The table below lists 14 point defects in crystals that contain titanium with their maximum shift of a host atom, outward shift of the neighbours and density of states near the Fermi level. All of these values come from PBEsol calculations run in VASP.

| crystal | crystal structure | defect | max. shift of a host atom (Å) | mean outward shift of neighbours (Å) | DOS within 0.4 eV of the Fermi level (states/eV per atom) |
|---|---|---|---|---|---|
| TiAl | P4/mmm | Al vacancy, cell of 31 atoms | 0.01 | 0.0 | 0.93 |
| TiTaSi2 | P-6m2 | Ta-on-Ti antisite, cell of 36 atoms | 0.03 | 0.0 | 0.47 |
| Ti5Si3 | P6_3/mcm | Ti vacancy (15-fold site), cell of 31 atoms | 0.05 | 0.0 | 0.72 |
| TiWN | P3m1 | W vacancy, cell of 26 atoms | 0.06 | 0.0 | 0.45 |
| Ti2CuW2 | Cm | Cu vacancy, cell of 24 atoms | 0.09 | 0.0 | 0.98 |
| HfTi2CN2 | P3m1 | Hf vacancy, cell of 23 atoms | 0.10 | 0.1 | 0.26 |
| Ti2ReB2 | P4/mbm | Re vacancy, cell of 29 atoms | 0.10 | 0.0 | 0.41 |
| ZrTiN2 | P4/mmm | Ti vacancy, cell of 31 atoms | 0.12 | 0.1 | 0.40 |
| Ti2ZnPd | P4/mmm | Zn-on-Ti antisite, +2% biaxial strain in the (001) plane, cell of 32 atoms | 0.13 | 0.0 | 1.07 |
| ZrTiNbN3 | Imm2 | Ti vacancy, cell of 29 atoms | 0.13 | 0.1 | 0.38 |
| Na2Ti2Sb2O | I4/mmm | Na-on-Ti antisite, cell of 35 atoms | 0.13 | 0.1 | 0.41 |
| ZrTiNO | R3m | Ti vacancy, cell of 27 atoms | 0.16 | 0.1 | 0.37 |
| TiTaSi4 | Amm2 | Ta vacancy, cell of 29 atoms | 0.21 | −0.1 | 0.31 |
| Ti2NbCo8W | Pmm2 | Ti vacancy (next to 12 Co, 2 Nb and 2 Ti), cell of 23 atoms | 0.28 | 0.0 | 1.47 |

The maximum shift of a host atom spans from 0.01 Å for the Al vacancy in TiAl up to 0.28 Å for the Ti vacancy in Ti2NbCo8W. In this table there is no clear connection between the density of states near the Fermi level and the maximum shift of a host atom.